Computed minimum direct gaps of crystals that contain cadmium

The table below lists the minimum direct gaps of 9 crystals that contain cadmium, calculated with HSE06 in VASP 6.6.1. Before these calculations, the structures had been relaxed with PBE. The mean atomic mass column does not come from the calculations but from the chemical formula.

```json
[
  {"crystal": "MgCdTeS", "structure": "R3m", "mean atomic mass (u)": 74.1, "minimum direct gap (eV)": 1.5},
  {"crystal": "CdZnS2", "structure": "P3m1", "mean atomic mass (u)": 60.5, "minimum direct gap (eV)": 2.4},
  {"crystal": "CdSe", "structure": "wurtzite", "mean atomic mass (u)": 95.7, "minimum direct gap (eV)": 1.5},
  {"crystal": "CdSn2S3", "structure": "P-3m1", "mean atomic mass (u)": 74.3, "minimum direct gap (eV)": 0.6},
  {"crystal": "ZnCdHg3Te4Se", "structure": "Cm", "mean atomic mass (u)": 136.9, "minimum direct gap (eV)": 0.4},
  {"crystal": "MgCdSn2O6", "structure": "R3", "mean atomic mass (u)": 47.0, "minimum direct gap (eV)": 3.3},
  {"crystal": "Cd2PbSe3", "structure": "P-3m1", "mean atomic mass (u)": 111.5, "minimum direct gap (eV)": 1.5},
  {"crystal": "ZnCd2Te3", "structure": "I-4m2", "mean atomic mass (u)": 112.2, "minimum direct gap (eV)": 1.5},
  {"crystal": "ZnCdHgTe3", "structure": "P3m1", "mean atomic mass (u)": 126.9, "minimum direct gap (eV)": 0.8}
]
```

- The smallest minimum direct gap belongs to ZnCdHg3Te4Se, at 0.4 eV. The largest belongs to MgCdSn2O6, at 3.3 eV.
- On the whole, the minimum direct gap tends to be smaller where the mean atomic mass is higher.
- ZnCd2Te3 and CdSn2S3 go against this. The mean atomic mass of ZnCd2Te3 is higher (112.2 u against 74.3 u), but its minimum direct gap is larger than that of CdSn2S3 (1.5 eV against 0.6 eV).
- The 4 crystals that contain tellurium have a mean minimum direct gap of 1.1 eV, the others one of 1.9 eV.